The maximum atomic spin moments of crystals of two elements

Calculations with PBE in GPAW 26.7.0 supplied the maximum atomic spin moments of the 14 crystals of two elements shown in the table. The mean atomic mass is not a calculated result but follows directly from the chemical formula.

```
crystal  structure  mean atomic mass (u)  max. spin moment of an atom (μB)
Ni2Pt    CdI2 type                104.16                             0.784
Co2Ir    CdI2 type                103.36                             1.760
HfFe2     P6_3/mmc                 96.73                             1.858
Ni3Pt         P2/m                 92.79                             0.743
V2Se5         Cmmm                 70.96                             0.750
MnFe3         C2/m                 55.62                             1.782
MnS         Cmc2_1                 43.50                             3.941
Fe3S4        Fd-3m                 42.25                             1.883
V2S5          Cmmm                 37.45                             0.618
NiO          I-4m2                 37.35                             1.162
Al2Fe       P4/mmm                 36.60                             1.022
Fe3N4        Fd-3m                 31.94                             1.561
Cr2F5         C2/c                 28.43                             3.409
VO2           C2/m                 27.65                             1.138
```

In these crystals, the maximum atomic spin moment and the mean atomic mass do not appear to be related in any clear way. The 3 crystals that contain vanadium have a mean maximum atomic spin moment of 0.835 μB. For the others, the mean is 1.810 μB.